Table of maximum gap near the Fermi level and distance to the site's neighbours: antimony-doped crystals

Calculated values of maximum gap near the Fermi level and distance to the site's neighbours are given below for 14 antimony-doped crystals. All calculations used GFN1-xTB and were run in tblite.

```
crystal   crystal structure                                                                defect  max. gap near the Fermi level (eV)  mean distance to neighbours (Å)
ZrSeS                     –                                     Sb-doped, sheet, cell of 36 atoms                                0.41                             2.85
Mo4Se5S3               P3m1                                            Sb-doped, cell of 36 atoms                                0.62                             2.83
MoSeS                 P-6m2                                            Sb-doped, cell of 24 atoms                                0.66                             2.81
WMoSe4                P-6m2                                            Sb-doped, cell of 24 atoms                                0.42                             2.79
WMoSe3S                P3m1                                            Sb-doped, cell of 24 atoms                                0.53                             2.78
WSeS                  P-6m2                                            Sb-doped, cell of 24 atoms                                0.54                             2.74
W3Se5S                    –                                     Sb-doped, sheet, cell of 36 atoms                                1.53                             2.72
WS2                       –                                     Sb-doped, sheet, cell of 36 atoms                                1.58                             2.71
SiGe            zinc blende                                            Sb-doped, cell of 32 atoms                                0.26                             2.64
Si5SnC6                  R3                                            Sb-doped, cell of 48 atoms                                2.05                             2.28
SiC                  P6_3mc  Sb-doped, +1.2% biaxial strain in the (0001) plane, cell of 32 atoms                                1.51                             2.20
BAs             zinc blende                                            Sb-doped, cell of 32 atoms                                1.20                             2.19
BP                 wurtzite                                            Sb-doped, cell of 72 atoms                                2.51                             2.17
C                   diamond                                            Sb-doped, cell of 54 atoms                                5.68                             1.89
```

For maximum gap near the Fermi level, the extremes are Sb-doped C at 5.68 eV and Sb-doped SiGe at 0.26 eV, the former being the largest and the latter the smallest in the table. There is a general tendency for the maximum gap near the Fermi level to be smaller where the distance to the site's neighbours is larger.

Sb-doped MoSeS and Sb-doped SiGe are an exception: the distance to the site's neighbours of Sb-doped MoSeS is larger (2.81 Å against 2.64 Å), but its maximum gap near the Fermi level of 0.66 eV is larger than that of Sb-doped SiGe (0.26 eV). The 3 crystals that contain carbon have a mean maximum gap near the Fermi level of 3.08 eV, against 0.93 eV for the remainder.